I calculated the band gap and lattice parameter c of 8 crystals of space group R-3c with RPBE in GPAW, and the table below lists the results.

\begin{tabular}{lrr}
\hline
crystal & band gap (eV) & c (Å) \\
\hline
CdCO3 & 2.557 & 17.051 \\
ScBO3 & 4.125 & 15.680 \\
ZnCO3 & 3.531 & 15.603 \\
Y2O3 & 4.692 & 15.332 \\
In2O3 & 0.944 & 14.896 \\
Al2O3 & 5.589 & 13.262 \\
YAlO3 & 5.086 & 12.891 \\
CdSiO3 & 2.307 & 12.701 \\
\hline
\end{tabular}

Sorting by the lattice parameter c does not bring the band gap into any recognisable order. Al2O3 has the largest band gap in the table (5.589 eV), and In2O3 has the smallest band gap (0.944 eV).